Calculated electron affinity, ionisation energy and band gap of films with (100) faces

The electron affinity, ionisation energy and band gap shown below were not measured but calculated, with rev-vdW-DF2 in CP2K 2026.2, for 8 films with (100) faces. The geometry of each crystal was taken from a previous relaxation, which used r2SCAN as its method.

```
crystal,crystal structure,film,electron affinity (eV),ionisation energy (eV),band gap (eV)
BaMgSi(100),P4/nmm,4.6 Å,2.0,2.26,0.3
SrAgSF(100),P4/nmm,6.1 Å,3.3,3.81,0.5
Al4GaSb5(100),Imm2,8.7 Å,4.1,4.91,0.8
ZrSe2(100),Pca2_1,13.3 Å,3.5,4.41,0.9
Sn4PbTe4Se(100),I4/mmm,4.4 Å,3.8,4.73,1.0
Ag2HgSiTe4(100),I-42m,6.3 Å,4.1,5.11,1.0
AlInTl2Se4(100),I-42m,4.0 Å,4.7,5.73,1.1
In3As2P(100),I-4m2,4.3 Å,3.7,5.11,1.4
```

If we sort the table by band gap, In3As2P(100) comes out on top with 1.4 eV, and BaMgSi(100) sits at the bottom with 0.3 eV. As a rule of thumb for this table, a higher ionisation energy mostly comes with a larger band gap, even if not every pair of crystals follows it. An exception can be found in Al4GaSb5(100) and ZrSe2(100). With 4.91 eV, Al4GaSb5(100) has a higher ionisation energy than ZrSe2(100) with 4.41 eV, yet its band gap (0.8 eV) is smaller than the band gap of ZrSe2(100) (0.9 eV).